## Films that contain nitrogen and their work function, density of states near the Fermi level and mean nearest-neighbour distance

Set out below are the work function, density of states near the Fermi level and mean nearest-neighbour distance of 15 films that contain nitrogen. Every value was calculated with Quantum ESPRESSO, using PBEsol.

```
crystal,crystal structure,film,work function (eV),DOS within 0.2 eV of the Fermi level (states/eV per atom),mean nearest-neighbour distance (Å)
Zr2VCN2(010),Imm2,6.7 Å,3.089,0.31,2.137
TiNbCN(110),P4/mmm,6.5 Å,3.406,0.40,2.101
NbN(11-20),NiAs type,7.4 Å,4.022,0.52,2.094
Zr4CN3(010),C2/m,8.1 Å,2.850,0.41,2.181
Ca6Mg4N5(11-20),–,"9 Å, Mg at the surface",3.253,0.36,2.144
Hf5NbN6(100),C2/m,4.7 Å,3.742,0.57,2.166
ZrHfN2(110),P4/mmm,11.3 Å,2.372,0.32,2.218
NbVN2(11-20),P-6m2,7.1 Å,4.016,0.42,2.017
HfTiN(100),Cmmm,3.5 Å,3.847,0.77,2.093
TaNb2N3(11-20),–,"9 Å, Ta at the surface",4.544,0.56,2.136
Ti2NbN3(001),Immm,18.2 Å,3.475,0.43,2.086
Hf3C2N(001),I4/mmm,6.9 Å,3.439,0.21,2.232
Zr3CN2(001),I4/mmm,6.9 Å,2.423,0.25,2.243
MoN(11-20),WC type,10.0 Å,4.348,0.55,2.116
ScNb2N3(11-20),–,"9 Å, Sc at the surface",2.961,0.39,2.141
```

The mean nearest-neighbour distance is largest for Zr3CN2(001), with 2.243 Å, and smallest for NbVN2(11-20), with 2.017 Å. Taken as a whole, the table shows the work function decreasing as the mean nearest-neighbour distance increases, albeit not in every case. Compare TaNb2N3(11-20) with Ti2NbN3(001): the mean nearest-neighbour distance is larger for TaNb2N3(11-20) (2.136 Å, against 2.086 Å), whereas the work function is larger (4.544 eV, against 3.475 eV). With mean nearest-neighbour distances of 2.144 Å and 2.136 Å, Ca6Mg4N5(11-20) and TaNb2N3(11-20) are hardly distinguishable in this respect, yet the work function is 3.253 eV for the one and 4.544 eV for the other.